## Crystals of two elements: minimum direct gap, effective electron mass and effective hole mass

Using Elk 10.4.9 at the AM05 level, we have calculated the minimum direct gap, effective electron mass and effective hole mass of 17 crystals of two elements, and the table below sets them side by side. The geometries entering these calculations come from a prior relaxation with PBEsol.

```
crystal             minimum direct gap (eV)  electron mass (mₑ)  hole mass (mₑ)
HfO2 (fluorite)                         3.8               0.803           0.708
ZrO2 (fluorite)                         3.8               0.761           0.697
KH (rock salt)                          3.4               0.512           1.114
RbH (rock salt)                         2.8               0.471           0.838
SrSe (rock salt)                        2.7               0.379           0.417
CaSe (rock salt)                        2.9               0.378           0.386
TlCl (rock salt)                        2.2               0.332           0.418
AlAs (zinc blende)                      1.9               0.314           0.237
AlAs (wurtzite)                         1.7               0.301           0.297
TlBr (rock salt)                        2.0               0.300           0.360
BAs (zinc blende)                       3.2               0.293           0.229
MgSe (rock salt)                        2.6               0.287           0.349
TlI (rock salt)                         1.9               0.281           0.314
Si3Ge (P3m1)                            0.7               0.277           0.206
Si2Ge (P-3m1)                           1.2               0.276           0.179
ZnS (P6_3mc)                            2.2               0.180           0.406
ZnSe (P6_3mc)                           1.3               0.101           0.266
```

We can see a general tendency here: where the minimum direct gap is larger, the effective electron mass is mostly larger as well. Looking closely, ZnS and AlAs (wurtzite) do not fit the pattern. The minimum direct gap is 2.2 eV for ZnS and 1.7 eV for AlAs (wurtzite), while the effective electron mass is 0.180 mₑ for ZnS and 0.301 mₑ for AlAs (wurtzite), so the effective electron mass of ZnS is smaller. In the series TlCl 2.2 eV, TlBr 2.0 eV, TlI 1.9 eV, only one element changes, moving down a group of the periodic table, and the minimum direct gap falls at every step.